The table below lists the density and volume per atom of 15 crystals of space group Cm, calculated with PBEsol in GPAW 26.7.0.

\begin{tabular}{lrr}
\hline
crystal & density (g/cm³) & volume per atom (Å³) \\
\hline
Ge2Sb2Te5 & 6.4 & 29.7 \\
Li4Sb3Br3 & 3.8 & 27.9 \\
Mg3ZnSe4 & 3.7 & 25.2 \\
Si5GePb2 & 5.3 & 24.4 \\
AlIn2AsP2 & 4.5 & 24.4 \\
Ge3PbSe4 & 6.5 & 23.6 \\
ZnCd3S4 & 4.8 & 23.2 \\
Pt2Te3Se & 10.2 & 23.0 \\
Al2GaAs3 & 4.2 & 23.0 \\
Al3AsP2 & 2.8 & 21.3 \\
Al2AsN & 3.8 & 15.5 \\
ZnCdO2 & 6.3 & 13.7 \\
Sc2TaNbO8 & 5.0 & 13.6 \\
YSc5InN7 & 5.3 & 11.8 \\
Si5SnC6 & 4.1 & 11.2 \\
\hline
\end{tabular}

No clear relation between volume per atom and density is apparent in this table. For a crystal, the density follows from the mean atomic mass and the volume per atom: it is their ratio, multiplied by 1.6605 to convert from u per Å³ to g/cm³. Taking separately the 3 crystals that contain germanium, one finds a mean volume per atom of 25.9 Å³ for them and of 19.5 Å³ for the rest. Although ZnCd3S4 and Pt2Te3Se are close in volume per atom, at 23.2 Å³ and 23.0 Å³, their density differs markedly, being 4.8 g/cm³ and 10.2 g/cm³ respectively. With a volume per atom of 29.7 Å³, Ge2Sb2Te5 stands at the top of the set. Si5SnC6 stands at the bottom, with 11.2 Å³.